The table below lists the maximum zone-centre phonon frequency without LO shift, effective electron mass and effective hole mass of 9 crystals that contain lithium, calculated with PBE+D3(BJ) in Quantum ESPRESSO.

| crystal | structure | max. phonon at Γ, no LO shift (cm⁻¹) | electron mass (mₑ) | hole mass (mₑ) |
|---|---|---|---|---|
| LiPO3 | R3m | 1265.15 | 0.7 | 2.4 |
| LiAlSe2 | R-3m | 413.53 | 0.4 | 0.5 |
| LiInBr4 | Cmmm | 298.49 | 0.3 | 1.2 |
| LiAsNF | R3m | 614.37 | 0.6 | 1.5 |
| LiAsO3 | R3m | 909.95 | 0.4 | 2.0 |
| LiAlBr4 | Cmmm | 354.42 | 0.3 | 1.1 |
| Li2MgO2 | P-3m1 | 622.00 | 0.5 | 1.3 |
| LiBiO2 | P4mm | 469.98 | 0.6 | 0.7 |
| LiSe2ClO2 | Imm2 | 876.26 | 1.6 | 1.1 |

In most cases, the crystal with the higher maximum zone-centre phonon frequency without LO shift also has the larger effective electron mass. Against the tendency, the effective electron mass of LiAsO3 is smaller than that of LiAsNF (0.4 mₑ against 0.6 mₑ), even though LiAsO3 has the higher maximum zone-centre phonon frequency without LO shift (909.95 cm⁻¹ against 614.37 cm⁻¹). If we take only the 5 crystals that contain oxygen, the mean maximum zone-centre phonon frequency without LO shift is 828.67 cm⁻¹, compared with 420.20 cm⁻¹ for the remaining ones. The highest maximum zone-centre phonon frequency without LO shift belongs to LiPO3, at 1265.15 cm⁻¹. The lowest belongs to LiInBr4, at 298.49 cm⁻¹.